## Calculated values of substitution energy, change in volume per atom, distance to the site's neighbours and maximum gap near the Fermi level for rhenium-doped crystals that contain sulfur

The following table reports calculated substitution energy, change in volume per atom, distance to the site's neighbours and maximum gap near the Fermi level for 8 rhenium-doped crystals that contain sulfur, obtained with PBE+D3(BJ) in VASP.

| crystal | crystal structure | defect | substitution energy (eV) | change in volume (%) | mean distance to neighbours (Å) | max. gap near the Fermi level (eV) |
|---|---|---|---|---|---|---|
| Mo4Te3Se2S3 | P3m1 | Re-doped, cell of 36 atoms | 1.22 | −0.59 | 2.6091 | 0.209 |
| W3MoSe7S | P3m1 | Re-doped, cell of 36 atoms | 1.36 | −0.75 | 2.5240 | 0.590 |
| MoSeS | P-3m1 | Re-doped, −3% biaxial strain in the (0001) plane, cell of 24 atoms | 1.50 | −0.36 | 2.4493 | 0.489 |
| Mo4SeS7 | P3m1 | Re-doped, cell of 48 atoms | 1.63 | −0.63 | 2.4566 | 0.419 |
| W2SeS3 | Pmm2 | Re-doped, cell of 24 atoms | 1.81 | −0.28 | 2.4004 | 0.638 |
| WMoSe2S2 | P-6m2 | Re-doped, cell of 24 atoms | 1.85 | 0.13 | 2.3950 | 0.362 |
| MoS2 | P6_3/mmc | Re-doped, cell of 24 atoms | 1.86 | −0.89 | 2.3887 | 0.618 |
| WMoS4 | Pmma | Re-doped, cell of 24 atoms | 1.92 | −0.41 | 2.3989 | 0.510 |

Of all entries, the change in volume per atom is largest for Re-doped WMoSe2S2, at 0.13 %, and smallest for Re-doped MoS2, at −0.89 %. Within this set, the maximum gap near the Fermi level and the change in volume per atom show no clear relation to each other. For the 4 crystals that contain tungsten, we obtain a mean change in volume per atom of −0.33 %, while the rest average −0.62 %. Only neutral defects are considered here, and the energies assume that atoms are exchanged with the pure elements.